# A table of crystals of space group P6/mmm with their density and maximum atomic spin moment

The following table gives the calculated density and maximum atomic spin moment for each of 10 crystals of space group P6/mmm. All values were obtained with PBEsol in VASP.

<table>
<tr><th>crystal</th><th>density (g/cm³)</th><th>max. spin moment of an atom (μB)</th></tr>
<tr><td>LaGdRu6Sn4</td><td>9.844</td><td>6.8</td></tr>
<tr><td>GdRh5</td><td>11.318</td><td>6.8</td></tr>
<tr><td>GdCo3B2</td><td>9.298</td><td>6.8</td></tr>
<tr><td>EuGa2</td><td>7.459</td><td>6.5</td></tr>
<tr><td>EuCo3Ag2</td><td>9.383</td><td>6.4</td></tr>
<tr><td>ErCo3B2</td><td>9.730</td><td>2.6</td></tr>
<tr><td>ErP2</td><td>7.152</td><td>2.4</td></tr>
<tr><td>YCo5</td><td>8.099</td><td>1.5</td></tr>
<tr><td>HfMn6Ga6</td><td>8.816</td><td>1.4</td></tr>
<tr><td>CaLi9Co2</td><td>1.774</td><td>1.3</td></tr>
</table>

- Among these crystals, GdRh5 has the highest density and CaLi9Co2 the lowest.
- In most cases, the crystals whose density is higher are also those whose maximum atomic spin moment is larger.
- One exception is ErCo3B2. Its density of 9.730 g/cm³ exceeds the 9.298 g/cm³ of GdCo3B2, while its maximum atomic spin moment, at 2.6 μB, is smaller than that of GdCo3B2, at 6.8 μB.
- With densities of 9.844 g/cm³ and 9.730 g/cm³, LaGdRu6Sn4 and ErCo3B2 are almost alike in this respect, yet the maximum atomic spin moment is 6.8 μB for the one and 2.6 μB for the other.
- The 3 crystals that contain gadolinium have a mean density of 10.153 g/cm³, the others one of 7.488 g/cm³.